### Computed minimum direct gap and effective electron mass for crystals that contain tellurium

Table 1 lists the minimum direct gap and effective electron mass of 7 crystals that contain tellurium, calculated at the MS2 level with VASP. Structural relaxation had been carried out beforehand with PBE.

| crystal | minimum direct gap (eV) | electron mass (mₑ) |
|---|---|---|
| GeSnTeSe (R3m) | 0.416 | 0.3 |
| Ge5Te2SeS2 (I4mm) | 0.558 | 0.2 |
| Pb5Te2SeS2 (I4mm) | 0.699 | 1.5 |
| Tl2CdSnTe4 (I-42m) | 0.704 | 0.2 |
| ZnHgSiTe4 (I-4) | 1.303 | 0.1 |
| MgZnCd2Te4 (Cm) | 1.337 | 0.1 |
| NaScTeS (R3m) | 1.577 | 0.7 |

Comparing the minimum direct gap with the effective electron mass across the table reveals no clear trend. For Pb5Te2SeS2 and Tl2CdSnTe4, the minimum direct gap is nearly identical (0.699 eV, 0.704 eV), while the effective electron mass differs clearly (1.5 mₑ, 0.2 mₑ). For the 3 entries that contain sulfur, the mean effective electron mass is 0.8 mₑ, against 0.2 mₑ for the others.